The table below lists the maximum zone-centre phonon frequency without LO shift and volume per atom of 9 crystals of three elements, as calculated with PBE+D3(BJ) in ABINIT 10.8.3.

```
crystal           max. phonon at Γ, no LO shift (cm⁻¹)  volume per atom (Å³)
SiCO4 (Cmmm)                                    994.57                 7.775
AlPS4 (P-42c)                                   583.75                23.397
ZnSn3O4 (I4mm)                                  551.79                17.132
SiPbP2 (R3m)                                    535.96                25.439
Ga2TeSe (P3m1)                                  288.77                27.111
In2SeS (P-3m1)                                  281.21                27.916
In2SbP (P-4m2)                                  277.95                30.142
Cs2SnBr6 (Fm-3m)                                200.20                35.888
Cs2SnI6 (Fm-3m)                                 153.85                43.711
```

As a rule, those crystals whose maximum zone-centre phonon frequency without LO shift is higher have a volume per atom that is smaller. Not every pair follows the trend. AlPS4, whose maximum zone-centre phonon frequency without LO shift is higher than that of ZnSn3O4 (583.75 cm⁻¹ versus 551.79 cm⁻¹), has a volume per atom of 23.397 Å³, which is larger than the 17.132 Å³ found for ZnSn3O4. Among the crystals in the table, Cs2SnI6 has the largest volume per atom, at 43.711 Å³, while SiCO4 has the smallest, at 7.775 Å³.